The table below lists defect formation energy and maximum shift of a host atom for 8 point defects in crystals that contain sulfur, all calculated with MACE-MPA-0 in MACE 0.3.16.

\begin{tabular}{lrrrr}
\hline
crystal & crystal structure & defect & defect formation energy (eV) & max. shift of a host atom (Å) \\
\hline
Mg3SeS2 & I-4m2 & Se vacancy, cell of 29 atoms & 4.4 & 0.40 \\
Ti2SeS & Imm2 & S vacancy, cell of 31 atoms & 3.9 & 0.10 \\
Sc4Se3S3 & – & Se vacancy (6-fold site), sheet, cell of 19 atoms & 3.8 & 0.11 \\
Hf2SN2 & Immm & S vacancy, cell of 24 atoms & 3.7 & 0.10 \\
ZnCd5Se2S4 & Cm & Cd vacancy (site 4 of 5), cell of 23 atoms & 2.8 & 0.23 \\
NaLuS2 & R-3m & S interstitial, cell of 29 atoms & 1.6 & 1.02 \\
ZnS & Imm2 & H interstitial, +0.75\% biaxial strain in the (110) plane, cell of 33 atoms & 1.2 & 0.62 \\
MgZnSeS & P3m1 & Mg interstitial, cell of 49 atoms & 0.5 & 2.67 \\
\hline
\end{tabular}

For the Mg interstitial in MgZnSeS the defect formation energy is 0.5 eV, the lowest in the set, whereas the Se vacancy in Mg3SeS2 reaches 4.4 eV, the highest. Crystals with a higher defect formation energy mostly have a smaller maximum shift of a host atom, though not in every case. Not every crystal follows the trend. For the Se vacancy in Mg3SeS2 the defect formation energy is 4.4 eV, higher than the 3.7 eV of the S vacancy in Hf2SN2, and still its maximum shift of a host atom (0.40 Å) is larger than that of the S vacancy in Hf2SN2 (0.10 Å). Mean defect formation energy: 1.5 eV for the 3 crystals that contain zinc, 3.5 eV for all the others.

The defects are neutral, and their energies are for atoms exchanged with the pure elements.